### Calculated electron affinity and ionisation energy of sheets that contain sulfur

This table contains 14 sheets that contain sulfur together with their electron affinity and ionisation energy. None of the values were taken from elsewhere, since I calculated all of them with HSE06 in VASP 6.6.1. For the geometry of each crystal I used structures relaxed earlier with r2SCAN.

```
crystal      electron affinity (eV)  ionisation energy (eV)
Zr2SeS3                         5.5                     7.3
SnSeS                           5.0                     6.7
HfPtS4                          4.9                     6.6
Zr2Se3S                         4.9                     6.3
TiS3                            4.7                     5.8
HfS3                            4.5                     6.5
ZrS3                            4.5                     6.6
BiSbTe2S                        4.3                     5.5
Pt3Te2Se2S2                     4.2                     5.5
Mo2SeS3                         4.1                     6.2
W2MoS6                          4.1                     6.2
Mo2TeS3                         3.9                     5.9
Mo2TeSe2S                       3.8                     5.7
Sb2S2O                          3.2                     5.9
```

I split the table into the 4 crystals that contain tellurium and the rest. The first group has a mean ionisation energy of 5.7 eV, the second one of 6.4 eV. When I compared the ionisation energy with the electron affinity, a higher ionisation energy was most of the time linked to a larger electron affinity. I noticed at least one case that does not fit. With 5.9 eV, the ionisation energy of Mo2TeS3 is higher than the 5.5 eV of BiSbTe2S, but the electron affinity of Mo2TeS3 is smaller, at 3.9 eV against 4.3 eV.